Crystals that contain lanthanum and their minimum direct gaps

The table lists the minimum direct gaps of 14 crystals that contain lanthanum, calculated with rSCAN in VASP. Prior to these calculations, all structures were relaxed with PBE. Unlike the other columns, the mean atomic mass is determined by the formula alone and was not calculated.

| crystal | mean atomic mass (u) | minimum direct gap (eV) |
|---|---|---|
| Cs2LiLaCl6 (Fm-3m) | 62 | 5.121 |
| LaY3O6 (R3) | 50 | 5.007 |
| LaLuO3 (P3m1) | 72 | 4.920 |
| LaYAl2O6 (Imm2) | 38 | 4.712 |
| LaYSc2O6 (R32) | 41 | 4.514 |
| LaLuAl2O6 (P-3m1) | 46 | 4.306 |
| LaLuY2O6 (Cm) | 59 | 4.217 |
| LaY2ScO6 (Cm) | 46 | 3.883 |
| LaAl2BiO6 (Imm2) | 50 | 3.729 |
| La2MgO4 (I4/mmm) | 52 | 3.033 |
| LaAl2BiO6 (P-3m1) | 50 | 2.909 |
| NaLaTi2O6 (I-42m) | 35 | 2.396 |
| LaNbO4 (P-4m2) | 49 | 2.381 |
| La2ZrS2N2 (P-6m2) | 66 | 0.641 |

Neither a rising nor a falling trend of the minimum direct gap with the mean atomic mass can be identified in these data. No crystal in the table exceeds the minimum direct gap of Cs2LiLaCl6 (5.121 eV), and none falls below that of La2ZrS2N2 (0.641 eV).